## Table of Fermi velocities for crystals of two elements

Calculations with LDA, performed in GPAW, provide the Fermi velocities of the 18 crystals of two elements shown below. The calculations start from structures previously relaxed with PBEsol. No calculation is involved in the mean atomic mass, which is obtained from the formula of each crystal.

```
crystal	structure	mean Fermi velocity (×10⁵ m/s)	mean atomic mass (u)
AgAu2	P-3m1	12.820	167.3
Hf2Ag	I4/mmm	4.699	155.0
CoPt	R-3m	3.990	127.0
InSb	P4/mmm	9.789	118.3
AgMo	WC type	5.942	101.9
LiPt	WC type	8.938	101.0
Fe3Pt	Cu3Au type	2.896	90.7
YCu	CsCl type	5.806	76.2
Co3Ag	P-6m2	2.892	71.2
ZrS	rock salt	8.186	61.6
FeNi3	Pmmm	2.648	58.0
Fe2Ni	antifluorite	2.298	56.8
Fe3Co	Cmmm	2.857	56.6
MnFe3	P-6m2	3.309	55.6
AlCo3	Cu3Au type	1.548	50.9
ScS	rock salt	7.424	38.5
V2C	CdI2 type	2.183	38.0
VAl3	I4/mmm	2.103	33.0
```

Across the table, the Fermi velocity is usually higher where the mean atomic mass is higher. The tendency does not hold for Co3Ag and ScS: Co3Ag has the higher mean atomic mass of the two, 71.2 u against 38.5 u, but its Fermi velocity, 2.892 ×10⁵ m/s, is lower than that of ScS, 7.424 ×10⁵ m/s. Similarly, CoPt has a higher mean atomic mass than ZrS (127.0 u and 61.6 u, respectively), whereas its Fermi velocity is lower, at 3.990 ×10⁵ m/s against 8.186 ×10⁵ m/s for ZrS. Among these crystals, AgAu2 shows the highest Fermi velocity (12.820 ×10⁵ m/s), while AlCo3 shows the lowest (1.548 ×10⁵ m/s). Although the mean atomic mass of ScS (38.5 u) is close to that of V2C (38.0 u), the two crystals differ markedly in Fermi velocity, with 7.424 ×10⁵ m/s and 2.183 ×10⁵ m/s. Averaged over the 5 crystals that contain iron, the Fermi velocity is 2.802 ×10⁵ m/s. The remaining crystals give a mean of 5.871 ×10⁵ m/s.